The table below lists the volume per atom and minimum direct gap of 14 crystals that contain gallium, as calculated with PBE in VASP 6.6.1. The mean atomic mass in the table is not a result of the calculations but follows from the formula.

```json
[
  {"crystal": "AlGa3In4As2P6 (Pm)", "volume per atom (Å³)": 24.309, "mean atomic mass (u)": 64.4, "minimum direct gap (eV)": 0.2},
  {"crystal": "Ga5In3N8 (P3m1)", "volume per atom (Å³)": 13.353, "mean atomic mass (u)": 50.3, "minimum direct gap (eV)": 0.2},
  {"crystal": "Ga3In3As2P4 (Cm)", "volume per atom (Å³)": 24.600, "mean atomic mass (u)": 68.9, "minimum direct gap (eV)": 0.3},
  {"crystal": "Ga4SbP3 (P-43m)", "volume per atom (Å³)": 22.939, "mean atomic mass (u)": 61.7, "minimum direct gap (eV)": 0.3},
  {"crystal": "GaAlSb2 (P-4m2)", "volume per atom (Å³)": 30.133, "mean atomic mass (u)": 85.1, "minimum direct gap (eV)": 0.3},
  {"crystal": "Al5GaSbP5 (Cm)", "volume per atom (Å³)": 22.210, "mean atomic mass (u)": 40.1, "minimum direct gap (eV)": 0.9},
  {"crystal": "Y6GaInN8 (C2/m)", "volume per atom (Å³)": 13.905, "mean atomic mass (u)": 51.9, "minimum direct gap (eV)": 1.0},
  {"crystal": "AlGa2P3 (P6_3mc)", "volume per atom (Å³)": 20.871, "mean atomic mass (u)": 43.2, "minimum direct gap (eV)": 1.5},
  {"crystal": "Al2GaInN4 (I-42m)", "volume per atom (Å³)": 12.109, "mean atomic mass (u)": 36.8, "minimum direct gap (eV)": 1.8},
  {"crystal": "ScGa2InO6 (Cm)", "volume per atom (Å³)": 12.326, "mean atomic mass (u)": 39.5, "minimum direct gap (eV)": 1.9},
  {"crystal": "Ga3AlN4 (Pmc2_1)", "volume per atom (Å³)": 11.476, "mean atomic mass (u)": 36.5, "minimum direct gap (eV)": 2.2},
  {"crystal": "CaGa4O7 (C2/c)", "volume per atom (Å³)": 14.074, "mean atomic mass (u)": 35.9, "minimum direct gap (eV)": 2.5},
  {"crystal": "Al2GaN3 (I-4m2)", "volume per atom (Å³)": 11.014, "mean atomic mass (u)": 27.6, "minimum direct gap (eV)": 3.0},
  {"crystal": "GaI3O9 (P6_3)", "volume per atom (Å³)": 15.471, "mean atomic mass (u)": 45.7, "minimum direct gap (eV)": 3.4}
]
```

The largest volume per atom in the table is found for GaAlSb2 (30.133 Å³), the smallest for Al2GaN3 (11.014 Å³). A higher mean atomic mass tends to go with a larger volume per atom in this table. Y6GaInN8 and Al5GaSbP5 run against this tendency. Although Y6GaInN8 has the higher mean atomic mass (51.9 u, compared with 40.1 u for Al5GaSbP5), its volume per atom of 13.905 Å³ is smaller than the 22.210 Å³ of Al5GaSbP5. The mean atomic mass is nearly the same for Al5GaSbP5 and ScGa2InO6, at 40.1 u and 39.5 u. Their volume per atom, however, is 22.210 Å³ and 12.326 Å³.